### Density of states near the Fermi level and net spin moment per atom of crystals of space group Amm2

For 9 crystals of space group Amm2 we calculated the density of states near the Fermi level and net spin moment per atom with r2SCAN in VASP, and the results are gathered in the table below. Structure relaxation was done separately with PBE before the calculations shown here. The mean atomic mass in the table was not calculated but simply worked out from each formula.

```json
[
  {"crystal": "Co2Pt4Ge3", "DOS within 0.2 eV of the Fermi level (states/eV per atom)": 0.34, "mean atomic mass (u)": 124, "net moment per atom (μB)": 0.280},
  {"crystal": "WMoO5", "DOS within 0.2 eV of the Fermi level (states/eV per atom)": 0.21, "mean atomic mass (u)": 51, "net moment per atom (μB)": 0.156},
  {"crystal": "FeNiB2", "DOS within 0.2 eV of the Fermi level (states/eV per atom)": 0.28, "mean atomic mass (u)": 34, "net moment per atom (μB)": 0.374},
  {"crystal": "KScRu2O6", "DOS within 0.2 eV of the Fermi level (states/eV per atom)": 0.35, "mean atomic mass (u)": 38, "net moment per atom (μB)": 0.399},
  {"crystal": "FePdB2", "DOS within 0.2 eV of the Fermi level (states/eV per atom)": 0.38, "mean atomic mass (u)": 46, "net moment per atom (μB)": 0.458},
  {"crystal": "TiCrMo2B4", "DOS within 0.2 eV of the Fermi level (states/eV per atom)": 0.41, "mean atomic mass (u)": 42, "net moment per atom (μB)": 0.229},
  {"crystal": "FePtB2", "DOS within 0.2 eV of the Fermi level (states/eV per atom)": 0.31, "mean atomic mass (u)": 68, "net moment per atom (μB)": 0.410},
  {"crystal": "CoNi3Pd2", "DOS within 0.2 eV of the Fermi level (states/eV per atom)": 1.01, "mean atomic mass (u)": 75, "net moment per atom (μB)": 0.834},
  {"crystal": "Be3CuO4", "DOS within 0.2 eV of the Fermi level (states/eV per atom)": 0.27, "mean atomic mass (u)": 19, "net moment per atom (μB)": 0.125}
]
```

CoNi3Pd2 shows the largest net spin moment per atom in this set, 0.834 μB, and Be3CuO4 the smallest, 0.125 μB. There is a general tendency for the density of states near the Fermi level to be higher in crystals whose net spin moment per atom is larger, with some exceptions. One exception to this is FePtB2, which has a larger net spin moment per atom than TiCrMo2B4 (0.410 μB against 0.229 μB), yet its density of states near the Fermi level of 0.31 states/eV per atom is lower than the 0.41 states/eV per atom of TiCrMo2B4. If we separate out the 3 crystals that contain oxygen, their mean net spin moment per atom is 0.227 μB, against 0.431 μB for the remainder of the table.